Values of maximum shift of a host atom, outward shift of the neighbours, defect formation energy and gap between filled and empty levels for sulfur vacancies

Calculations with rev-vdW-DF2, performed in VASP, provide the maximum shift of a host atom, outward shift of the neighbours, defect formation energy and gap between filled and empty levels of the 9 sulfur vacancies shown below.

```json
[
  {"crystal": "Hg2SO4", "crystal structure": "P2/c", "defect": "S vacancy, cell of 27 atoms", "max. shift of a host atom (Å)": 1.46, "mean outward shift of neighbours (Å)": -0.6, "defect formation energy (eV)": 7.970, "gap between filled and empty levels (eV)": 0.523},
  {"crystal": "Ga4SeS3", "crystal structure": "P3m1", "defect": "S vacancy (site 2 of 3), −0.8% biaxial strain in the (0001) plane, cell of 31 atoms", "max. shift of a host atom (Å)": 0.16, "mean outward shift of neighbours (Å)": -0.2, "defect formation energy (eV)": 3.038, "gap between filled and empty levels (eV)": 0.480},
  {"crystal": "SbSI", "crystal structure": "Pnma", "defect": "S vacancy, cell of 23 atoms", "max. shift of a host atom (Å)": 0.46, "mean outward shift of neighbours (Å)": -0.1, "defect formation energy (eV)": 1.584, "gap between filled and empty levels (eV)": 1.368},
  {"crystal": "GeSb2S4", "crystal structure": "R3m", "defect": "S vacancy (site 2 of 4), cell of 27 atoms", "max. shift of a host atom (Å)": 0.11, "mean outward shift of neighbours (Å)": -0.1, "defect formation energy (eV)": 1.495, "gap between filled and empty levels (eV)": 0.340},
  {"crystal": "WMo3S8", "crystal structure": "Pmm2", "defect": "S vacancy (site 1 of 4), cell of 23 atoms", "max. shift of a host atom (Å)": 0.05, "mean outward shift of neighbours (Å)": 0.0, "defect formation energy (eV)": 3.364, "gap between filled and empty levels (eV)": 0.417},
  {"crystal": "PtSnSe2S2", "crystal structure": "P3m1", "defect": "S vacancy (next to 3 Sn), cell of 23 atoms", "max. shift of a host atom (Å)": 0.60, "mean outward shift of neighbours (Å)": 0.0, "defect formation energy (eV)": 1.547, "gap between filled and empty levels (eV)": 0.380},
  {"crystal": "PtSnS4", "crystal structure": "P-3m1", "defect": "S vacancy (next to 3 Pt), cell of 23 atoms", "max. shift of a host atom (Å)": 0.05, "mean outward shift of neighbours (Å)": 0.0, "defect formation energy (eV)": 2.287, "gap between filled and empty levels (eV)": 0.391},
  {"crystal": "Mo4TeSe4S3", "crystal structure": "P3m1", "defect": "S vacancy (site 1 of 3), cell of 35 atoms", "max. shift of a host atom (Å)": 0.14, "mean outward shift of neighbours (Å)": 0.0, "defect formation energy (eV)": 3.431, "gap between filled and empty levels (eV)": 0.000},
  {"crystal": "WMoTe2SeS", "crystal structure": "P3m1", "defect": "S vacancy (next to 3 Mo), cell of 35 atoms", "max. shift of a host atom (Å)": 0.38, "mean outward shift of neighbours (Å)": 0.2, "defect formation energy (eV)": 3.424, "gap between filled and empty levels (eV)": 0.000}
]
```

Crystals with a larger gap between filled and empty levels generally have a smaller outward shift of the neighbours. Against this tendency, the outward shift of the neighbours of the S vacancy in WMo3S8 is larger than that of the S vacancy in GeSb2S4, 0.0 Å as opposed to -0.1 Å, even though the S vacancy in WMo3S8 has the larger gap between filled and empty levels of the two (0.417 eV as opposed to 0.340 eV). For the neutral defects listed, energies refer to exchange of atoms with the pure elements.